For 14 crystals of space group P4/mmm that contain oxygen, the density and volume per atom given in the table were obtained from CHGNet 0.3.0 calculations performed with the chgnet package. Unlike the other columns, the mean atomic mass was obtained from the formula rather than from the calculations.

| crystal | density (g/cm³) | mean atomic mass (u) | volume per atom (Å³) |
|---|---|---|---|
| BaSc2HfO6 | 6.4 | 50.17 | 13.0 |
| NbFePb2O6 | 8.2 | 65.91 | 13.3 |
| Sr2TiRuO6 | 5.6 | 42.02 | 12.4 |
| LuTaPb2O6 | 9.9 | 86.63 | 14.5 |
| Ba2TiSnO6 | 6.4 | 53.72 | 13.9 |
| Ca2HfGeO6 | 5.7 | 42.73 | 12.4 |
| CrReO6 | 5.3 | 41.77 | 13.2 |
| CsGaRu2O6 | 6.2 | 50.08 | 13.5 |
| Ba2Ca2Cu3HgO8 | 6.0 | 54.63 | 15.2 |
| Ca2TiSnO6 | 4.5 | 34.27 | 12.6 |
| La2MnAlO6 | 6.5 | 45.57 | 11.7 |
| Sr2TiSnO6 | 5.5 | 43.78 | 13.1 |
| CrSO6 | 3.3 | 22.51 | 11.3 |
| TaAlGe2O6 | 6.3 | 44.92 | 11.8 |

In general, a larger volume per atom goes along with a higher mean atomic mass in this set. Not all pairs follow the trend. For CrReO6, the volume per atom is larger than for La2MnAlO6 (13.2 Å³ against 11.7 Å³), while the mean atomic mass of CrReO6 (41.77 u) is lower than that of La2MnAlO6 (45.57 u). The 3 crystals that contain barium have a mean volume per atom of 14.0 Å³, while the remaining ones average 12.7 Å³.